The table lists the density, lattice parameter a, elastic constant C12 and Young's modulus of 8 crystals with the rock-salt structure that contain oxygen, calculated with PET-OMat-S in UPET.

| crystal | density (g/cm³) | a (Å) | C12 (GPa) | Young's modulus (GPa) |
|---|---|---|---|---|
| MgO | 3.471 | 4.26 | 93.2 | 279.49 |
| BaO | 5.766 | 5.61 | 41.5 | 94.45 |
| CuO | 6.910 | 4.24 | 166.1 | 29.69 |
| BeO | 3.383 | 3.66 | 192.9 | 279.40 |
| SmO | 9.064 | 4.96 | 67.2 | 203.35 |
| CaO | 3.285 | 4.84 | 59.9 | 177.06 |
| LaO | 7.483 | 5.16 | 64.0 | 130.29 |
| SrO | 4.885 | 5.20 | 45.7 | 135.87 |

The highest elastic constant C12 belongs to BeO, at 192.9 GPa. The lowest belongs to BaO, at 41.5 GPa. In most cases, the crystal with the larger lattice parameter a has the lower elastic constant C12. Counterexample: SmO and CaO. Lattice parameter a: 4.96 Å and 4.84 Å. Elastic constant C12: 67.2 GPa and 59.9 GPa. So SmO has the larger lattice parameter a and yet the higher elastic constant C12. Similar lattice parameter a, different elastic constant C12: MgO has 4.26 Å and 93.2 GPa, CuO has 4.24 Å and 166.1 GPa. In the series BeO 192.9 GPa, MgO 93.2 GPa, CaO 59.9 GPa, SrO 45.7 GPa, BaO 41.5 GPa, one element moves down its group, and the elastic constant C12 falls at each step.